Gap between filled and empty levels and maximum atomic spin moment for a set of point defects in crystals that contain aluminium

The table lists 8 point defects in crystals that contain aluminium with their gap between filled and empty levels and maximum atomic spin moment, all calculated with B3LYP in VASP. These values rest on structures relaxed earlier with PBE.

| crystal | crystal structure | defect | gap between filled and empty levels (eV) | max. spin moment of an atom (μB) |
|---|---|---|---|---|
| Cr4AlCuS8 | F-43m | Sb-doped, cell of 28 atoms | 0.9 | 3.07 |
| YAl2InN4 | P3m1 | In vacancy, cell of 31 atoms | 1.4 | 0.55 |
| Al5GaN6 | P3m1 | 5.56% C | 0.0 | 0.33 |
| ScAl2InN4 | R3m | C-doped, cell of 32 atoms | 0.0 | 0.31 |
| AlAs | zinc blende | Al vacancy, cell of 53 atoms | 1.2 | 0.30 |
| AlP | wurtzite | Ge-doped, cell of 36 atoms | 0.7 | 0.20 |
| Al3B3AsP5 | Pmm2 | P vacancy (site 2 of 3), cell of 23 atoms | 0.0 | 0.15 |
| LiAlS2 | P3m1 | Al-on-S antisite (next to 3 Al and 1 Li), cell of 36 atoms | 0.9 | 0.09 |

Knowing the maximum atomic spin moment of a crystal in this set says little about its gap between filled and empty levels.